# Calculated density and band gap for crystals of four elements

Each row gives density and band gap for one of 11 crystals of four elements. The numbers were calculated with PBE, using Quantum ESPRESSO.

```
crystal,density (g/cm³),band gap (eV)
Ta4VWC6 (P3m1),13.28,0.0
CdAu2Ru2Ge (P-6m2),13.16,0.0
NiPdTeSe (P3m1),8.16,0.0
Nb2V2CN3 (Cm),7.06,0.0
Cd2CoTeO6 (Fm-3m),6.85,0.0
Li2NbBiO6 (R32),5.90,1.3
Sc2GaInSe6 (P-6m2),4.72,0.0
AlGa3BAs5 (R3m),4.67,0.0
Ti8Al2C3N3 (P3m1),4.55,0.0
SrGeTeS6 (P312),3.46,0.0
MnFeP2O6 (Cm),2.87,0.0
```

Of all entries, Ta4VWC6 has the highest density, 13.28 g/cm³. MnFeP2O6 has the lowest one, 2.87 g/cm³. Sorting by density does not bring any clear order into the band gap.